This table holds calculated effective hole mass and band gap for 6 crystals of three elements. The method was RPBE, run in GPAW 26.7.0. The structures were relaxed beforehand with PBE+D3(BJ). Mean atomic mass comes from the chemical formula alone. No calculation was needed for it.

```
crystal,structure,mean atomic mass (u),hole mass (mₑ),band gap (eV)
CdHgBr4,C2/m,105,1.009,2.014
HfSeS,C2/m,97,0.291,0.466
In4Se3S,Pm,91,0.187,0.539
CdHgCl4,C2/m,76,1.312,2.549
WMoO4,Cm,57,0.486,0.809
WSeS,R3m,98,0.699,0.861
```

Crystals with a larger band gap tend to have a larger effective hole mass as well. The rule is not strict. In4Se3S and HfSeS break the pattern. With 0.539 eV against 0.466 eV, In4Se3S has the larger band gap. Its effective hole mass of 0.187 mₑ is smaller than the 0.291 mₑ of HfSeS. The effective hole mass ranges from 0.187 mₑ for In4Se3S to 1.312 mₑ for CdHgCl4.